Here are 18 point defects in crystals that contain tellurium with their distance to the site's neighbours and substitution energy. The values come from r2SCAN calculations run in VASP 6.6.1.

| crystal | crystal structure | defect | mean distance to neighbours (Å) | substitution energy (eV) |
|---|---|---|---|---|
| KPTeH2O3 | Cm | Si-doped, cell of 32 atoms | 1.644 | -0.9 |
| PbTe | rock salt | W-doped, cell of 32 atoms | 2.912 | 4.1 |
| PdTeSe | P3m1 | S-doped, cell of 27 atoms | 2.486 | 0.2 |
| GaIn2Te2Se | P3m1 | Si-doped, cell of 24 atoms | 2.848 | 1.1 |
| ScTe | NiAs type | In-doped, cell of 36 atoms | 3.112 | 2.2 |
| Hg3Te2Se | I-4m2 | S-doped, cell of 30 atoms | 2.619 | 0.2 |
| In2TeSe | R-3m | P-doped, cell of 28 atoms | 2.811 | 0.6 |
| Mg4Te3Se | P-4m2 | P-doped, cell of 32 atoms | 2.577 | 2.8 |
| MgCdTe2 | P3m1 | Sb-doped, cell of 36 atoms | 2.794 | 2.0 |
| Zn6TeSe3S2 | Pm | P-doped, cell of 24 atoms | 2.304 | 1.8 |
| Cd2HgTe2S | P3m1 | Bi-doped, cell of 24 atoms | 2.835 | 1.3 |
| AgBiTe2 | R-3m | I-doped, cell of 28 atoms | 3.243 | 0.0 |
| GeSnSb2Te5 | Cm | Br-doped, cell of 36 atoms | 3.160 | -0.8 |
| Cd3TeSe2 | P-3m1 | Bi-doped, cell of 24 atoms | 3.074 | 1.2 |
| CdTe | P3_121 | Se-doped, cell of 24 atoms | 2.724 | -0.3 |
| ZnCdTeSe | R3m | Ag-doped, cell of 28 atoms | 2.708 | 1.7 |
| Hg3Te2S | P3m1 | Cd-doped, cell of 24 atoms | 2.808 | -0.7 |
| Hf3Te2Se2S2 | – | As-doped, sheet, cell of 27 atoms | 2.617 | 0.9 |

The substitution energy and the distance to the site's neighbours don't appear to be related in any obvious way here. The highest substitution energy here belongs to W-doped PbTe, at 4.1 eV. The lowest substitution energy belongs to Si-doped KPTeH2O3, at -0.9 eV.